# Calculated density and mean nearest-neighbour distance across crystals that contain arsenic

Using LDA in CP2K, we calculated the density and mean nearest-neighbour distance of 20 crystals that contain arsenic, and the results are listed below. Unlike the other columns, the mean atomic mass comes straight from the formula rather than from the calculations.

| crystal | structure | mean atomic mass (u) | density (g/cm³) | mean nearest-neighbour distance (Å) |
|---|---|---|---|---|
| Mn2BiAs | P-6m2 | 98 | 9.1 | 2.57 |
| ZrAs | P6_3/mmc | 83 | 7.1 | 2.66 |
| CuBiAsCl | P3m1 | 96 | 6.1 | 2.42 |
| In4Sb3As | P-43m | 112 | 5.8 | 2.71 |
| GaIn2SbAs2 | Imm2 | 95 | 5.7 | 2.53 |
| ScGa2B3As6 | P3m1 | 56 | 5.7 | 2.23 |
| GaIn4As5 | Imm2 | 90 | 5.7 | 2.55 |
| In5As4P | R3m | 90 | 5.5 | 2.59 |
| Ga2In4As5P | Cm | 84 | 5.5 | 2.47 |
| Ga2BAs3 | P3m1 | 63 | 5.4 | 2.24 |
| In5AsP3N | R3m | 76 | 5.4 | 2.42 |
| AlIn2Sb2As | P3m1 | 96 | 5.3 | 2.62 |
| InBAsP | Pm | 58 | 5.2 | 2.18 |
| GaInAsP | Cm | 73 | 5.1 | 2.42 |
| Al2Ga3AsN4 | R3m | 39 | 5.1 | 1.96 |
| AlGaSbAs | Pm | 73 | 4.8 | 2.49 |
| Ga4AsP3 | Pmm2 | 56 | 4.6 | 2.35 |
| Al4AsN3 | P-43m | 28 | 3.7 | 1.99 |
| Al5SbAs2P2 | R3m | 47 | 3.5 | 2.41 |
| Al4GaAsP4 | R3m | 38 | 3.1 | 2.36 |

The largest mean nearest-neighbour distance in the table belongs to In4Sb3As (2.71 Å). The smallest mean nearest-neighbour distance belongs to Al2Ga3AsN4 (1.96 Å). On the whole, mean nearest-neighbour distance and mean atomic mass go together here: where the mean nearest-neighbour distance is larger, the mean atomic mass is usually higher too. Exceptions exist. For ZrAs, the mean nearest-neighbour distance is 2.66 Å and the mean atomic mass 83 u, for CuBiAsCl they are 2.42 Å and 96 u, so the mean nearest-neighbour distance of ZrAs is larger while its mean atomic mass is lower. Another pair that does not follow the trend is Al4GaAsP4 and InBAsP. The larger mean nearest-neighbour distance belongs to Al4GaAsP4, 2.36 Å against 2.18 Å, but Al4GaAsP4 has the lower mean atomic mass, 38 u against 58 u.